**Density of states near the Fermi level and mean nearest-neighbour distance for a set of films that contain niobium**

Here you find 11 films that contain niobium with their density of states near the Fermi level and mean nearest-neighbour distance, all calculated with LDA using Quantum ESPRESSO.

| crystal | crystal structure | film | DOS within 0.2 eV of the Fermi level (states/eV per atom) | mean nearest-neighbour distance (Å) |
|---|---|---|---|---|
| Hf3Nb2C5(001) | – | 12 Å, Nb at the surface | 0.164 | 2.16 |
| TaNbC2(11-20) | R-3m | 6.2 Å | 0.398 | 2.10 |
| NbSiC2(10-10) | P6_3mc | 5.5 Å | 0.471 | 1.90 |
| Ti3NbN4(11-20) | R-3m | 6.0 Å | 0.539 | 1.98 |
| Ta2NbN3(010) | Ima2 | 8.9 Å | 0.539 | 2.02 |
| Nb2N(11-20) | P-31m | 10.5 Å | 0.626 | 2.10 |
| NbMo5(010) | Cmmm | 20.0 Å | 0.655 | 2.67 |
| Nb2W3Mo2(100) | C2/m | 9.9 Å | 0.765 | 2.66 |
| NbN(10-10) | NiAs type | 5.1 Å | 0.794 | 2.10 |
| Ta2Nb2BC(10-10) | P-3m1 | 8.1 Å | 0.805 | 2.16 |
| TaNbN2(11-20) | P-6m2 | 4.4 Å | 0.926 | 2.08 |

In this table, mean nearest-neighbour distance and density of states near the Fermi level are not related in any clear way.